I ran PBEsol calculations in VASP 6.6.1 on 17 films that contain carbon to get their ionisation energy, surface energy and mean nearest-neighbour distance. The table gives the results.

| crystal | crystal structure | film | ionisation energy (eV) | surface energy (J/m²) | mean nearest-neighbour distance (Å) |
|---|---|---|---|---|---|
| Cs2PtC2(11-20) | P-3m1 | 5.6 Å | 1.31 | 0.19 | 2.1277 |
| SrMg2CO(11-20) | P3m1 | 3.7 Å | 3.01 | 0.90 | 2.1262 |
| HfC(10-10) | P6_3mc | 9.8 Å | 3.45 | 2.20 | 2.1285 |
| MgSnCS(11-20) | R3m | 5.7 Å | 3.55 | -0.20 | 2.0761 |
| HfSiC2(11-20) | P3m1 | 8.2 Å | 3.70 | 1.61 | 1.9438 |
| SiPbC2(11-20) | R3m | 6.8 Å | 3.83 | 0.52 | 1.8373 |
| SnC(11-20) | P3m1 | 3.5 Å | 4.08 | 0.85 | 1.8446 |
| VInC2(11-20) | R3m | 8.5 Å | 4.15 | 1.68 | 1.9216 |
| TiSiC2(11-20) | P3m1 | 9.7 Å | 4.31 | 2.04 | 1.8803 |
| Si2GeSnC2(11-20) | P3m1 | 7.0 Å | 4.43 | 1.06 | 1.9738 |
| Ga4C3(11-20) | R-3m | 8.4 Å | 4.57 | 1.51 | 1.9799 |
| WSiC2(11-20) | R3m | 6.2 Å | 4.79 | 2.20 | 1.8769 |
| Si2GeC(100) | Pmn2_1 | 8.5 Å | 4.83 | 1.21 | 1.9918 |
| Al2CO(11-20) | R3m | 8.1 Å | 4.90 | 1.46 | 1.8731 |
| BPC2(110) | P222_1 | 14.3 Å | 5.08 | 2.09 | 1.6558 |
| CsCSN(100) | Pnma | 15.9 Å | 5.55 | 0.11 | 1.7807 |
| Si2CN4(100) | Aea2 | 11.0 Å | 6.61 | 1.32 | 1.4830 |

Of all entries, Si2CN4(100) comes out with the highest ionisation energy (6.61 eV), while Cs2PtC2(11-20) has the lowest (1.31 eV). Where the mean nearest-neighbour distance is larger, the ionisation energy tends to be lower, with some exceptions.

Compare Si2GeC(100) with SiPbC2(11-20): the first has the larger mean nearest-neighbour distance (1.9918 Å against 1.8373 Å) and still the higher ionisation energy (4.83 eV against 3.83 eV). Ga4C3(11-20) and SnC(11-20) likewise break the pattern. Of the two, Ga4C3(11-20) has the larger mean nearest-neighbour distance, 1.9799 Å against 1.8446 Å for SnC(11-20). Even so, the ionisation energy I obtained for Ga4C3(11-20), 4.57 eV, is higher than the 4.08 eV of SnC(11-20). The mean nearest-neighbour distance hardly differs between Cs2PtC2(11-20) (2.1277 Å) and HfC(10-10) (2.1285 Å), while the ionisation energy does, 1.31 eV against 3.45 eV.